The table below lists the lattice parameter a and density of 10 crystals of space group I4/mcm that contain selenium, calculated at the LDA level with VASP. The mean atomic mass given in the table follows from the composition alone and does not depend on the calculations.

```
crystal,a (Å),mean atomic mass (u),density (g/cm³)
SnSe2,6.291,92.2,6.338
InAuSe2,7.163,117.4,9.195
InAgSe2,7.266,95.2,7.312
LiInSe2,7.307,69.9,5.267
InSbSe2,7.404,98.6,6.586
ScInSe2,7.676,79.4,5.278
GaInSe2,7.802,85.6,6.012
TlSe,7.821,141.7,8.934
GaTlSe2,7.840,108.0,7.391
AlTlSe2,7.879,97.3,6.641
```

The lattice parameter a does not follow the mean atomic mass in any evident way across this set. The lattice parameter a is largest for AlTlSe2 (7.879 Å) and smallest for SnSe2 (6.291 Å).

LDA usually gives volumes slightly smaller than measured ones, and hence densities that are slightly too high.